The table below lists the change in volume per atom, substitution energy and distance to the site's neighbours of 6 phosphorus-doped crystals that contain sulfur, all calculated with r2SCAN+D4 in the unnamed plane-wave code.

| crystal | crystal structure | defect | change in volume (%) | substitution energy (eV) | mean distance to neighbours (Å) |
|---|---|---|---|---|---|
| Bi2Te2S | R-3m | P-doped, cell of 35 atoms | −2.19 | 1.64 | 2.70 |
| Ga3InSe3S | P3m1 | P-doped, cell of 32 atoms | −1.45 | 1.59 | 2.32 |
| Ga3InSeS3 | P3m1 | P-doped, cell of 32 atoms | −0.99 | 1.68 | 2.30 |
| Zn2In2S5 | R3m | P-doped, cell of 36 atoms | 0.27 | 2.34 | 2.25 |
| BaAl2Se2S2 | Cccm | P-doped, cell of 28 atoms | 0.39 | 3.13 | 2.35 |
| In2SeS2 | I4_1md | P-doped, cell of 40 atoms | 0.80 | 2.36 | 2.53 |

The change in volume per atom ranges from −2.19 % for P-doped Bi2Te2S up to 0.80 % for P-doped In2SeS2. There is a tendency, rather than a strict rule, for a higher substitution energy to accompany a larger change in volume per atom. One case running against this is P-doped Bi2Te2S, whose substitution energy (1.64 eV) exceeds that of P-doped Ga3InSe3S (1.59 eV) while its change in volume per atom (−2.19 %) is smaller than that of P-doped Ga3InSe3S (−1.45 %).

Defect energies are for neutral defects, with atoms exchanged with the pure elements.